**Table of band gap, mean nearest-neighbour distance and density for crystals that contain lutetium**

Here are 6 crystals that contain lutetium. The band gap, mean nearest-neighbour distance and density in each row come from revPBE calculations run in Quantum ESPRESSO.

| crystal | structure | band gap (eV) | mean nearest-neighbour distance (Å) | density (g/cm³) |
|---|---|---|---|---|
| LuYO3 | P3m1 | 4.363 | 2.247 | 7.741 |
| LuS | rock salt | 0.000 | 2.697 | 8.765 |
| LuGa2InO6 | Cm | 2.007 | 1.970 | 6.907 |
| LuTe | rock salt | 0.000 | 3.034 | 8.994 |
| LaLuO3 | P3m1 | 4.272 | 2.273 | 8.037 |
| LuMn4Al8 | I4/mmm | 0.000 | 2.580 | 5.348 |

The density ranges from 5.348 g/cm³ for LuMn4Al8 up to 8.994 g/cm³ for LuTe. Crystals with a larger mean nearest-neighbour distance mostly have a higher density too. LuYO3 and LuMn4Al8 are one counterexample. The mean nearest-neighbour distance of LuMn4Al8 (2.580 Å) is larger than that of LuYO3 (2.247 Å), but the density of LuMn4Al8 (5.348 g/cm³) is lower than that of LuYO3 (7.741 g/cm³).

Band gaps calculated with revPBE are usually smaller than measured ones.